Calculated density and mean nearest-neighbour distance for crystals of space group Immm

Calculated with SevenNet-l3i5 in SevenNet 0.13.0: density and mean nearest-neighbour distance of 9 crystals of space group Immm. The formula alone gives the mean atomic mass. It is not an output of the calculations.

```
crystal   density (g/cm³)  mean nearest-neighbour distance (Å)  mean atomic mass (u)
CrB4                  4.3                                 1.80                  19.0
WSi3O8                6.0                                 1.82                  33.0
TaNbB4                9.4                                 2.01                  52.8
Sn3PbO8               7.3                                 2.10                  57.6
Na2CuO2               3.5                                 2.13                  28.3
ZrTi2N3               6.0                                 2.14                  38.2
Sc2BiN3               7.1                                 2.27                  56.8
Pt2Mo                17.4                                 2.75                 162.0
Pb3TeSe2              7.9                                 3.12                 151.2
```

The table shows a tendency: a larger mean nearest-neighbour distance goes mostly with a higher mean atomic mass. Against the trend, Na2CuO2 has a larger mean nearest-neighbour distance than TaNbB4, 2.13 Å against 2.01 Å, and a mean atomic mass that is lower, 28.3 u against 52.8 u. Likewise, ZrTi2N3 does not follow the rule when set against Sn3PbO8. Its mean nearest-neighbour distance is larger (2.14 Å against 2.10 Å), but its mean atomic mass is lower (38.2 u against 57.6 u). Of all entries, Pb3TeSe2 shows the largest mean nearest-neighbour distance (3.12 Å) and CrB4 the smallest (1.80 Å).